Sheets that contain tellurium, with calculated ionisation energy and electron affinity

Values of ionisation energy and electron affinity for 15 sheets that contain tellurium. They were calculated in GPAW 26.7.0 with PBEsol. The calculations use structures relaxed beforehand with PBE.

| crystal | ionisation energy (eV) | electron affinity (eV) |
|---|---|---|
| GeTe | 4.377 | 3.5 |
| Ge4Te3S | 4.432 | 3.5 |
| In2TeSe | 5.021 | 3.7 |
| As2Te3 | 4.845 | 4.3 |
| GeBi2Te4 | 5.251 | 4.4 |
| HfSiGeSnTe8 | 4.566 | 4.5 |
| BiSb3Te4Se2 | 5.173 | 4.6 |
| Sc2Sb2Te3SeS2 | 5.419 | 4.7 |
| GeBiSbTe2Se2 | 5.585 | 4.7 |
| Sc2Te3 | 5.362 | 4.8 |
| ZrHf3Te4Se4 | 4.867 | 4.8 |
| ScSbTe3 | 5.364 | 4.9 |
| Sc3SbTe6 | 5.460 | 4.9 |
| Sn3Te4Se2 | 5.268 | 5.2 |
| In2BiSbTe6 | 5.250 | 5.2 |

There is a tendency here. Crystals with a higher ionisation energy usually have a larger electron affinity. Compare GeBiSbTe2Se2 with In2BiSbTe6. GeBiSbTe2Se2 has the higher ionisation energy (5.585 eV against 5.250 eV), but its electron affinity is smaller (4.7 eV against 5.2 eV). GeBi2Te4 and ZrHf3Te4Se4 do not follow the trend either. The ionisation energy of GeBi2Te4 (5.251 eV) is higher than that of ZrHf3Te4Se4 (4.867 eV), but the electron affinity of GeBi2Te4 (4.4 eV) is smaller than the electron affinity of ZrHf3Te4Se4 (4.8 eV). The highest ionisation energy is that of GeBiSbTe2Se2, at 5.585 eV. The lowest ionisation energy is that of GeTe, at 4.377 eV. Split the table by whether the crystals contain antimony. The 6 that do have a mean ionisation energy of 5.375 eV. The others average 4.888 eV.